**Crystals of three elements: density of states near the Fermi level and maximum atomic spin moment**

The table lists 8 crystals of three elements with their density of states near the Fermi level and maximum atomic spin moment. All values were calculated with PBE+D3(BJ) in VASP.

\begin{tabular}{lrrr}
\hline
crystal & structure & DOS within 0.2 eV of the Fermi level (states/eV per atom) & max. spin moment of an atom (μB) \\
\hline
NbFeTe3 & P2\_1/m & 0.5 & 2.04 \\
LaVTe4 & P2/m & 0.8 & 1.50 \\
TaVTe4 & P2/m & 0.6 & 1.32 \\
VInTe4 & P2/m & 0.8 & 0.99 \\
VWSe4 & P-6m2 & 0.3 & 0.85 \\
NbVS4 & Pm & 0.6 & 0.84 \\
LiTi3O6 & P-3m1 & 0.5 & 0.41 \\
LiRu3S6 & P-3m1 & 1.1 & 0.37 \\
\hline
\end{tabular}

The density of states near the Fermi level says little about the maximum atomic spin moment here. The two do not follow each other in any clear way.